Table of formation energies for crystals of space group Pm

I calculated the formation energies of 9 crystals of space group Pm with r2SCAN, using VASP, and put the results in the table below. The mean atomic mass isn't a calculated result. It follows directly from the formula.

```
crystal	formation energy (eV/atom)	mean atomic mass (u)
AlGaInSbAs2	-0.359	80.52
HfSi3Ge2C2	0.062	54.00
Si4Ge3Pb4C5	0.682	76.19
Al5InSb5As	-0.292	77.79
CsKGe2Br6	-1.310	79.67
HfTi2TaO8	-3.377	48.60
Hf2Ti5IrSi8	-0.714	63.33
Al3GaPN3	-1.004	27.96
Pt2Ir2SiGe3	-0.540	127.57
```

As far as I can tell, the formation energy doesn't follow the mean atomic mass here, in either direction. Taking only the 4 crystals that contain silicon, the average formation energy is −0.128 eV/atom. The remaining crystals average −1.268 eV/atom.